**Computed values of longitudinal speed of sound, mean nearest-neighbour distance, formation energy and maximum zone-centre phonon frequency without LO shift for crystals of space group Cm that contain antimony**

For each of 10 crystals of space group Cm that contain antimony, we calculated the longitudinal speed of sound, mean nearest-neighbour distance, formation energy and maximum zone-centre phonon frequency without LO shift with PET-MAD-S 1.6, using UPET 0.3.1, and the results are collected in the table below.

```
crystal	longitudinal speed of sound (km/s)	mean nearest-neighbour distance (Å)	formation energy (eV/atom)	max. phonon at Γ, no LO shift (cm⁻¹)
Al5SbAs3P	5.689	2.4526	-0.5407	401.62
Al5Ga3Sb4As4	4.763	2.5238	-0.1915	400.58
Al3GaSb3P	4.814	2.5278	-0.3091	396.44
Ga3SbAsP	4.733	2.4309	-0.3665	344.66
Al4Ga2Sb5As	4.487	2.6015	-0.2838	342.56
Ga5SbAs3P	4.743	2.4402	-0.3954	336.20
LaAl2GaSb4	3.739	2.7098	-0.3586	307.22
In5SbAs3P	4.012	2.6281	-0.3348	302.88
Ga5SbAs4	4.560	2.4723	-0.3901	258.30
GaIn2BiSb2	3.379	2.7380	-0.1687	201.92
```

Of all the crystals in the table, Al5SbAs3P has the highest longitudinal speed of sound, at 5.689 km/s, and GaIn2BiSb2 the lowest longitudinal speed of sound, at 3.379 km/s. If you sort the table by maximum zone-centre phonon frequency without LO shift, you will find that a higher maximum zone-centre phonon frequency without LO shift generally means a higher longitudinal speed of sound. One exception is worth pointing out: LaAl2GaSb4 has a higher maximum zone-centre phonon frequency without LO shift than Ga5SbAs4 (307.22 cm⁻¹ against 258.30 cm⁻¹), but its longitudinal speed of sound is lower, 3.739 km/s compared with 4.560 km/s. In the series Al5SbAs3P 5.689 km/s, Ga5SbAs3P 4.743 km/s, In5SbAs3P 4.012 km/s, only one element changes, moving down its group of the periodic table, and the longitudinal speed of sound decreases each time. If we separate out the 7 crystals that contain arsenic, their longitudinal speed of sound averages 4.712 km/s, against 3.977 km/s for the others.